### Computed change in volume per atom and distance to the site's neighbours for point defects in crystals that contain selenium

Each row of the table belongs to one of 14 point defects in crystals that contain selenium and gives change in volume per atom and distance to the site's neighbours, calculated with PBEsol in GPAW.

| crystal | crystal structure | defect | change in volume (%) | mean distance to neighbours (Å) |
|---|---|---|---|---|
| Zn2TeSe | R3m | Sb-doped, cell of 28 atoms | 2.47 | 2.907 |
| Cd3Se2S | P3m1 | 8.33% Br | 1.75 | 2.856 |
| GaCuSe2 | I-42d | 12.5% Mo | 0.19 | 2.421 |
| GaCuSeS | P3m1 | 11.1% As | 0.10 | 2.422 |
| ZnCdSeS | Pmm2 | Al-doped, cell of 32 atoms | −0.02 | 2.370 |
| Se | C2 | 8.33% Bi, +2% biaxial strain in the (11-20) plane | −0.07 | 2.769 |
| TeSe5 | P1 | 4% Sb | −0.09 | 2.690 |
| InCuSe2 | I-42d | 12.5% Cd | −0.28 | 2.619 |
| Cd2SnTeSe2 | P3m1 | As-doped, cell of 24 atoms | −0.94 | 2.829 |
| Pb4Te3Se | P4/mmm | 16.7% Sb | −1.01 | 3.185 |
| Sn4Te3Se | C2/m | 12.5% Al | −3.12 | 2.872 |
| Ge4TeSe3 | R3m | P-doped, cell of 32 atoms | −3.65 | 2.635 |
| CuSe2 | Pnnm | 25% S | −3.96 | 2.375 |
| PbSe | I4/mmm | 25% Au, +1% biaxial strain in the (001) plane | −5.38 | 2.967 |

The distance to the site's neighbours is largest for Pb4Te3Se with 16.7% Sb (3.185 Å) and smallest for Al-doped ZnCdSeS (2.370 Å). The distance to the site's neighbours does not follow the change in volume per atom in any clear way across these crystals. Taking the 4 crystals that contain copper as one group, their mean distance to the site's neighbours is 2.459 Å, against 2.808 Å for the rest.